Table of band gap and volume per atom for crystals of space group I-4

The table lists 10 crystals of space group I-4 together with their band gap and volume per atom, calculated with PBEsol in the unnamed plane-wave code. Calculations with PBEsol tend to yield band gaps below the measured ones.

| crystal | band gap (eV) | volume per atom (Å³) |
|---|---|---|
| MgCd2HgTe4 | 0.67 | 34.035 |
| Al2CdSe4 | 2.04 | 25.247 |
| Cu2SiSnP4 | 0.00 | 19.028 |
| InCu2BS4 | 1.20 | 17.053 |
| BaCaWPbO6 | 2.66 | 14.218 |
| NaAuRe2O8 | 1.24 | 13.690 |
| BeSeO4 | 4.29 | 13.055 |
| Ge5SnN8 | 1.32 | 11.879 |
| Sc2TaNbO8 | 3.40 | 10.717 |
| Hf2NbGaO8 | 3.08 | 10.617 |

Crystals with a larger band gap tend to have a smaller volume per atom. Of Al2CdSe4 and InCu2BS4, it is Al2CdSe4 that has the larger band gap (2.04 eV, against 1.20 eV for InCu2BS4). Its volume per atom, however, is larger: 25.247 Å³ against 17.053 Å³. Another case of this kind concerns BaCaWPbO6 and Ge5SnN8. Although the band gap of BaCaWPbO6 (2.66 eV) is larger than that of Ge5SnN8 (1.32 eV), the volume per atom of BaCaWPbO6, 14.218 Å³, is larger than the 11.879 Å³ found for Ge5SnN8.